Calculations with PBE in GPAW yield the volume per atom, formation energy and maximum atomic spin moment of 6 crystals that contain tungsten, which the table collects.

| crystal | structure | volume per atom (Å³) | formation energy (eV/atom) | max. spin moment of an atom (μB) |
|---|---|---|---|---|
| TiAl4W | F222 | 16.0 | −0.1119 | 0.41 |
| MgCuW2O8 | P2 | 11.3 | −1.9851 | 0.63 |
| CrAl8W | C2/m | 15.1 | −0.0862 | 0.89 |
| CoNi3W8 | Pm-3m | 16.1 | 0.7677 | 1.10 |
| CrAgWS4 | P2/m | 20.5 | −0.4457 | 2.15 |
| Fe3W | Fm-3m | 12.6 | 0.0397 | 2.57 |

In this table, the formation energy and the volume per atom are not related in any clear way. With 20.5 Å³, CrAgWS4 has the largest volume per atom of all, while the volume per atom of MgCuW2O8, 11.3 Å³, is the smallest in the table.